# Calculated electron affinity, band gap and ionisation energy for films that contain aluminium

Listed below are 13 films that contain aluminium. Their electron affinity, band gap and ionisation energy were calculated in GPAW 26.7.0 with PBE0@PBE. Structures were relaxed beforehand with PBEsol.

| crystal | crystal structure | film | electron affinity (eV) | band gap (eV) | ionisation energy (eV) |
|---|---|---|---|---|---|
| Al3GaO6(11-20) | R-3 | 7.3 Å | 3.443 | 5.570 | 9.01 |
| AlGaIn2As3P(010) | Cm | 10.3 Å | 3.686 | 2.141 | 5.83 |
| AlIn2SbP2(100) | Imm2 | 10.5 Å | 3.673 | 1.954 | 5.63 |
| Al2InAsP2(11-20) | P3m1 | 4.0 Å | 3.080 | 3.411 | 6.49 |
| AlInP2(11-20) | R3m | 6.0 Å | 4.364 | 1.876 | 6.24 |
| Ga3AlN4(11-20) | P3m1 | 7.9 Å | 3.079 | 3.927 | 7.01 |
| AlP(11-20) | wurtzite | 7.7 Å | 3.428 | 3.263 | 6.69 |
| AlN(10-10) | wurtzite | 10.8 Å | 2.312 | 4.662 | 6.97 |
| AlBN2(100) | Pmn2_1 | 12.7 Å | 1.550 | 4.675 | 6.22 |
| Al2GaAs3(11-20) | P3m1 | 6.0 Å | 4.484 | 1.508 | 5.99 |
| Al2SbAs(11-20) | P3m1 | 6.3 Å | 4.020 | 1.770 | 5.79 |
| AlGa2N3(010) | Immm | 6.2 Å | 3.290 | 2.334 | 5.62 |
| Al2GaIn3N6(010) | Cm | 14.9 Å | 3.927 | 2.423 | 6.35 |

Of all entries, Al3GaO6(11-20) has the largest band gap and Al2GaAs3(11-20) the smallest band gap, with 5.570 eV and 1.508 eV. Electron affinity tends to fall as band gap rises in this table. An exception is Al3GaO6(11-20): its band gap is larger than that of Al2InAsP2(11-20) (5.570 eV against 3.411 eV), yet its electron affinity is larger (3.443 eV against 3.080 eV). Al2GaIn3N6(010) and AlIn2SbP2(100) are a further exception: Al2GaIn3N6(010) has the larger band gap (2.423 eV against 1.954 eV), yet its electron affinity is larger (3.927 eV against 3.673 eV). The 4 crystals that contain arsenic have a mean band gap of 2.208 eV, the others 3.409 eV.